We computed the ionisation energy and electron affinity of 7 films that contain platinum with LDA in SIESTA 5.4.2. The values are listed below. All structures were taken from an earlier relaxation with PBEsol.

```
crystal            crystal structure    film  ionisation energy (eV)  electron affinity (eV)
ZrPtSi(110)             half-Heusler  10.7 Å                     3.8                    3.65
Ti2Pt2SiGe(11-20)                R3m   8.3 Å                     4.2                    4.12
PtTeS(11-20)                    P3m1   3.8 Å                     4.8                    4.10
K2PtH4(100)                   I4/mmm  14.2 Å                     5.0                    2.68
PdPtTe4(010)                  P2_1/c   6.8 Å                     5.0                    4.84
PdPtTe2(11-20)                   R3m   4.0 Å                     5.4                    5.17
PtP2(001)                       Pa-3   5.7 Å                     5.7                    5.17
```

In most cases, a higher ionisation energy goes together with a larger electron affinity. K2PtH4(100) is an exception to this trend: its ionisation energy is higher than that of Ti2Pt2SiGe(11-20) (5.0 eV against 4.2 eV), yet its electron affinity is smaller (2.68 eV against 4.12 eV). The ionisation energy is highest for PtP2(001) (5.7 eV) and lowest for ZrPtSi(110) (3.8 eV).